### Volume per atom, density and formation energy of crystals of three elements

What follows are the calculated volume per atom, density and formation energy of 8 crystals of three elements. The method was r2SCAN, and the program was the unnamed code. The calculations did not produce the mean atomic mass. It follows from the formula of each crystal.

<table>
<tr><th>crystal</th><th>structure</th><th>volume per atom (Å³)</th><th>density (g/cm³)</th><th>mean atomic mass (u)</th><th>formation energy (eV/atom)</th></tr>
<tr><td>MgZnTe2</td><td>R3m</td><td>31.1</td><td>4.60</td><td>86</td><td>-0.790</td></tr>
<tr><td>InPS4</td><td>I-4</td><td>25.0</td><td>3.04</td><td>46</td><td>-0.521</td></tr>
<tr><td>Cd3Se2S</td><td>C2/m</td><td>22.1</td><td>6.60</td><td>88</td><td>-0.682</td></tr>
<tr><td>In3Ni2Cu</td><td>Cmmm</td><td>17.4</td><td>8.36</td><td>88</td><td>-0.181</td></tr>
<tr><td>Nb4WMo5</td><td>P4/mmm</td><td>16.5</td><td>10.42</td><td>104</td><td>-0.118</td></tr>
<tr><td>NbPt2Mo</td><td>Pmm2</td><td>15.6</td><td>15.37</td><td>145</td><td>-0.534</td></tr>
<tr><td>ZrVO4</td><td>Pc</td><td>10.7</td><td>5.32</td><td>34</td><td>-3.150</td></tr>
<tr><td>ScAlN2</td><td>Cm</td><td>9.9</td><td>4.19</td><td>25</td><td>-1.705</td></tr>
</table>

NbPt2Mo has the highest density in the table. The lowest belongs to InPS4. Crystals with a higher density tend to have a higher mean atomic mass as well. ZrVO4 and MgZnTe2 break the pattern. The density of ZrVO4, 5.32 g/cm³, is higher than the 4.60 g/cm³ of MgZnTe2. Even so, its mean atomic mass is lower: 34 u against 86 u. The atoms of MgZnTe2 are heavier than those of ZrVO4, yet MgZnTe2 is the less dense of the two. The reason is space. Each atom in MgZnTe2 takes up 31.1 Å³, against 10.7 Å³ in ZrVO4. Density is mean atomic mass divided by volume per atom, so the extra room outweighs the extra mass.